**Calculated volume per atom, minimum optical phonon frequency, maximum zone-centre phonon frequency without LO shift and formation energy of crystals that contain indium**

The table below lists volume per atom, minimum optical phonon frequency, maximum zone-centre phonon frequency without LO shift and formation energy for 13 crystals that contain indium, all calculated at the PET-OMat-S level with UPET.

```
crystal             volume per atom (Å³)  min. optical phonon at Γ (cm⁻¹)  max. phonon at Γ, no LO shift (cm⁻¹)  formation energy (eV/atom)
InAlSb2 (R3m)                     33.255                             35.9                                295.23                       -0.11
GaIn2Sb2P (P3m1)                  30.941                             31.0                                287.50                       -0.12
In8AuSb (C222)                    27.689                             15.1                                121.82                       -0.07
Al2In3As4P (Cm)                   26.324                             50.0                                394.82                       -0.33
In5Cu3Sn3Sb (Amm2)                24.730                             16.1                                162.66                        0.04
In2B2SbAs2P (Pmm2)                21.367                             46.2                                538.45                        0.24
Nb6InSn (Pm-3)                    18.966                             65.5                                185.43                       -0.07
Ga2InSbN2 (Imm2)                  17.763                             60.4                                601.27                       -0.06
GaIn4N5 (R3m)                     15.237                             54.5                                616.42                       -0.03
Ti3Mn3InP (Amm2)                  14.112                             95.5                                383.23                       -0.26
ScZr2InN4 (Cmmm)                  12.217                            125.4                                515.89                       -1.25
Sc2GaIn3N6 (Cm)                   12.100                             87.0                                588.61                       -0.48
AlGa3InN5 (Cm)                    10.229                            -68.2                                621.01                       -0.15
```

As a rule, a higher maximum zone-centre phonon frequency without LO shift goes along with a smaller volume per atom in this table. For InAlSb2 and In5Cu3Sn3Sb, things go the other way: InAlSb2 leads in maximum zone-centre phonon frequency without LO shift with 295.23 cm⁻¹ against 162.66 cm⁻¹, but its volume per atom is larger, at 33.255 Å³ compared with 24.730 Å³. For volume per atom, the range runs from 10.229 Å³ for AlGa3InN5 up to 33.255 Å³ for InAlSb2. Where the phonon table shows a negative frequency, the frequency is in fact imaginary. This indicates that the structure is not stable in its present form. From calculations of this kind alone, it cannot be said whether every one of these crystals can be made. Some exist only on paper.